Here you will find 17 crystals of space group P4/mmm, each with its density of states near the Fermi level and net spin moment per atom. None of these values are measured. They come from PBEsol calculations run in VASP 6.6.1. The atomic positions and cell shapes were taken from a prior relaxation with PBE.

```
crystal    DOS within 0.2 eV of the Fermi level (states/eV per atom)  net moment per atom (μB)
CoAu                                                             1.3                     0.874
MnCoNi6                                                          1.2                     1.133
BaCo2Bi2O                                                        1.1                     0.548
MnFe6Co                                                          0.9                     2.057
MnFe3Co2                                                         0.9                     2.066
Fe3Co2Pd                                                         0.7                     2.041
Mn2HgSi                                                          0.7                     1.187
FePbO2                                                           0.5                     0.793
SrFeO2                                                           0.5                     0.795
CaFeO2                                                           0.5                     0.773
MgFeO2                                                           0.4                     0.719
BaTi3O6                                                          0.4                     0.173
RuSnPb2O6                                                        0.4                     0.130
AlFeBi2O6                                                        0.3                     0.237
Sr2NbFeO6                                                        0.3                     0.381
Sr2HfRuO6                                                        0.3                     0.197
SrFe2PbO6                                                        0.2                     0.726
```

As a rule, the density of states near the Fermi level is higher where the net spin moment per atom is larger. This is a tendency, not a strict law. SrFeO2 and BaCo2Bi2O are an example where the tendency fails: the net spin moment per atom of SrFeO2 is larger (0.795 μB against 0.548 μB), and still its density of states near the Fermi level, 0.5 states/eV per atom, is lower than the 1.1 states/eV per atom found for BaCo2Bi2O.